The 9 crystals of four elements in the table come with their densities of states near the Fermi level. These are optB88-vdW results from VASP 6.6.1. The crystal structures were relaxed beforehand with LDA. The mean atomic mass is not a calculated result. It follows from the formula.

| crystal | structure | mean atomic mass (u) | DOS within 0.2 eV of the Fermi level (states/eV per atom) |
|---|---|---|---|
| Sr2TiNbO6 | P4/mmm | 41 | 0.207 |
| CaMoS2Cl | I-4m2 | 47 | 0.570 |
| Sr2TiTaO6 | P4/mmm | 50 | 0.202 |
| Sr2TiBiO6 | P4/mmm | 53 | 0.091 |
| CaMoSe2Cl | I-4m2 | 66 | 0.570 |
| CsTiSeO | Pmm2 | 69 | 0.534 |
| CsTiSeS | Pmm2 | 73 | 0.686 |
| CaMoTe2Cl | I-4m2 | 85 | 0.813 |
| CsTiTeSe | Pmm2 | 97 | 0.735 |

Crystals with a higher mean atomic mass mostly have a higher density of states near the Fermi level as well. Sr2TiBiO6 breaks the pattern when set beside Sr2TiNbO6. Its mean atomic mass is higher (53 u against 41 u). Its density of states near the Fermi level, however, is lower (0.091 states/eV per atom against 0.207 states/eV per atom). 3 crystals in the table contain strontium. Their mean density of states near the Fermi level is 0.167 states/eV per atom, compared with 0.651 states/eV per atom for the remaining ones.

These results say nothing about whether each crystal can actually be made. Some are known only from calculations.